### Calculated band gaps of crystals that contain zirconium

For 11 crystals that contain zirconium, the band gaps were calculated with HSE06@PBE in GPAW and are given in the table. The geometries used here come from an earlier relaxation with PBE. The mean atomic mass is fixed by the formula of each crystal.

```json
[
  {"crystal": "ZrSiO4", "structure": "C2", "mean atomic mass (u)": 30.55, "band gap (eV)": 6.42},
  {"crystal": "ZrHfSi2O8", "structure": "I-4", "mean atomic mass (u)": 37.82, "band gap (eV)": 6.39},
  {"crystal": "Zr3Ge3N8", "structure": "R-3m", "mean atomic mass (u)": 43.12, "band gap (eV)": 2.36},
  {"crystal": "Zr2As3PS12", "structure": "Pm", "mean atomic mass (u)": 45.72, "band gap (eV)": 1.91},
  {"crystal": "Ba4Zr5SnO15", "structure": "Cmmm", "mean atomic mass (u)": 54.57, "band gap (eV)": 4.27},
  {"crystal": "ZrHfO4", "structure": "P-4m2", "mean atomic mass (u)": 55.62, "band gap (eV)": 6.27},
  {"crystal": "BaSrZrHfO6", "structure": "P4/mmm", "mean atomic mass (u)": 59.07, "band gap (eV)": 5.17},
  {"crystal": "PbZrO3", "structure": "R3m", "mean atomic mass (u)": 69.28, "band gap (eV)": 4.18},
  {"crystal": "Ba2ZrS4", "structure": "I4/mmm", "mean atomic mass (u)": 70.59, "band gap (eV)": 1.72},
  {"crystal": "Cs2ZrWCl6", "structure": "P-3m1", "mean atomic mass (u)": 75.36, "band gap (eV)": 0.88},
  {"crystal": "ZrHf2SiSe8", "structure": "Cm", "mean atomic mass (u)": 92.34, "band gap (eV)": 1.17}
]
```

The largest band gap in the table belongs to ZrSiO4, at 6.42 eV, and the smallest to Cs2ZrWCl6, at 0.88 eV. Crystals with a larger band gap tend to have a lower mean atomic mass. Compared with Zr3Ge3N8, ZrHfO4 goes against the tendency. Its band gap is larger (6.27 eV against 2.36 eV), but its mean atomic mass is higher (55.62 u against 43.12 u). The 6 crystals that contain oxygen have a mean band gap of 5.45 eV. The others have a mean band gap of 1.61 eV.